We run VASP with r2SCAN on 11 point defects in crystals that contain nitrogen and report their calculated change in volume per atom, distance to the site's neighbours and maximum gap near the Fermi level in the table.

\begin{tabular}{lrrrrr}
\hline
crystal & crystal structure & defect & change in volume (\%) & mean distance to neighbours (Å) & max. gap near the Fermi level (eV) \\
\hline
GaBPN & Pmn2\_1 & Mn-doped, cell of 32 atoms & 3.5 & 1.91 & 0.235 \\
Al2Ga2InN5 & R3m & 6.67\% O & 1.1 & 2.03 & 0.812 \\
ScIn3N4 & Pm & 6.25\% C & 0.7 & 2.20 & 0.335 \\
HfPN3 & Amm2 & As-doped, cell of 30 atoms & 1.7 & 1.81 & 1.131 \\
SiGeN2O & Cm & Sb-doped, cell of 35 atoms & 2.2 & 2.04 & 1.531 \\
Hf3N4 & I-43d & Bi-doped, cell of 28 atoms & 3.2 & 2.45 & 0.515 \\
Y2Sc5InN8 & C222 & Cd-doped, cell of 32 atoms & 1.1 & 2.44 & 1.148 \\
ScAl2Ga3N6 & Cm & 5.56\% C & 0.7 & 2.03 & 1.614 \\
Mg2SiGeN4 & Pc & 12.5\% S & 9.1 & 2.31 & 2.635 \\
Ge3N4 & Fd-3m & 6.25\% Cl & 6.0 & 2.49 & 0.206 \\
Si3N4 & P6\_3/m & Se-doped, cell of 28 atoms & 2.7 & 1.96 & 1.728 \\
\hline
\end{tabular}

The distance to the site's neighbours reaches its maximum for Ge3N4 with 6.25% Cl (2.49 Å) and its minimum for As-doped HfPN3 (1.81 Å). In this table, the distance to the site's neighbours and the change in volume per atom show no clear relation. Averaged over the 3 crystals that contain gallium, the distance to the site's neighbours comes to 1.99 Å, against 2.21 Å for the rest.